**Calculated densities of states near the Fermi level, crystals that contain germanium**

This entry records the densities of states near the Fermi level of 17 crystals that contain germanium. The values came from PBEsol calculations run in FLEUR MaX-R8.1. Before these runs, the structures had been relaxed using r2SCAN. Mean atomic mass was not a result of the runs. It was worked out from each formula.

```
crystal             mean atomic mass (u)  DOS within 0.2 eV of the Fermi level (states/eV per atom)
GeSnPb2 (P-4m2)                    151.4                                                       0.21
Pt4SiGe (P-6m2)                    146.8                                                       0.42
Ge3Pb (P-4m2)                      106.3                                                       0.12
Ge5Pb (I-4m2)                       95.1                                                       0.10
HfSiGe (Fdd2)                       93.1                                                       0.31
Nb3Ge (Cu3Au type)                  87.8                                                       0.92
MgGeSb2 (R-3m)                      85.1                                                       0.57
Cu3Ge (P6_3/mmc)                    65.8                                                       0.28
VGe2 (P6_222)                       65.4                                                       0.62
TiGe2 (P6_222)                      64.4                                                       0.46
In2GeS4 (I-4m2)                     61.5                                                       0.17
AlCo2Ge2 (P-3m1)                    58.0                                                       0.37
Cu2GeSnP4 (I-4)                     55.3                                                       0.49
TiSiGe (Fdd2)                       49.5                                                       0.37
TiSiGe (F222)                       49.5                                                       0.37
Ti4Si3Ge (Fmmm)                     43.5                                                       0.61
Mg2ZnGeO4 (P4/mmm)                  31.3                                                       0.07
```

Nb3Ge came out with the highest density of states near the Fermi level (0.92 states/eV per atom), while Mg2ZnGeO4 had the lowest density of states near the Fermi level (0.07 states/eV per atom). Across these crystals, the mean atomic mass showed no clear dependence on the density of states near the Fermi level. The mean density of states near the Fermi level was 0.14 states/eV per atom among the 3 crystals that contain lead and 0.43 states/eV per atom among the rest.